**Computed values of volume per atom and elastic constant C13 for crystals of space group I4/mmm**

The table lists the volume per atom and elastic constant C13 of 13 crystals of space group I4/mmm, calculated with PBEsol in VASP.

| crystal | volume per atom (Å³) | C13 (GPa) |
|---|---|---|
| Sc3GaN4 | 10.84 | 132.61 |
| GaAu2 | 16.64 | 129.98 |
| LuNi2Ge2 | 15.22 | 116.27 |
| CaPd2P2 | 16.30 | 105.08 |
| LiNi2P2 | 12.64 | 102.50 |
| Y2Sc3N5 | 12.53 | 91.92 |
| ThAl8Pd4 | 16.23 | 72.37 |
| SrPd2Ge2 | 19.47 | 71.31 |
| BaFe2P2 | 17.34 | 64.86 |
| SrRu2As2 | 19.09 | 58.77 |
| BaBe2As2 | 19.15 | 38.42 |
| Li3BrCl2 | 17.48 | 19.22 |
| Ca | 40.41 | 15.50 |

- In general, the elastic constant C13 is lower where the volume per atom is larger.
- Although GaAu2 has a larger volume per atom than Y2Sc3N5 (16.64 Å³ and 12.53 Å³), its elastic constant C13 of 129.98 GPa is higher than the 91.92 GPa of Y2Sc3N5.
- The volume per atom is largest for Ca, at 40.41 Å³, and smallest for Sc3GaN4, at 10.84 Å³.